Using r2SCAN in VASP, we calculated the maximum atomic spin moments of 13 crystals that contain hafnium, and the results are collected in the table below. The crystal structures had already been relaxed with PBE+U before these calculations were made. The mean atomic mass needs no calculation of this kind, as it follows from the formula alone.

\begin{tabular}{lrrr}
\hline
crystal & structure & mean atomic mass (u) & max. spin moment of an atom (μB) \\
\hline
Li2HfCoF8 & I-4 & 33.6 & 2.79 \\
HfFeF7 & P2\_1/m & 40.8 & 4.28 \\
LiHf2NiF11 & C2/m & 42.1 & 1.79 \\
LiHfVO4 & Imma & 42.9 & 1.82 \\
HfInNiF7 & Cmcm & 48.5 & 1.79 \\
HfMn2O4 & P4\_122 & 50.3 & 4.50 \\
HfCo2O4 & P4\_1 & 51.5 & 2.65 \\
K2Hf4Cr2O13 & C2/m & 52.6 & 2.06 \\
Ba4HfV3O12 & Cmmm & 53.6 & 1.38 \\
HfMnO3 & Pnma & 56.3 & 4.53 \\
HfTlCoF7 & Cmcm & 57.5 & 2.77 \\
Hf4Ni3PbO12 & Pm & 64.5 & 1.68 \\
HfMnPb2O6 & P4mm & 74.4 & 2.89 \\
\hline
\end{tabular}

Plotting the mean atomic mass against the maximum atomic spin moment for these crystals would give a scatter with no clear trend. Averaged over the 3 crystals that contain manganese, the maximum atomic spin moment is 3.97 μB. For the others, it is 2.30 μB.

Not all of these crystals have necessarily been made, and calculations like these cannot show whether they can be. Some exist only in theory.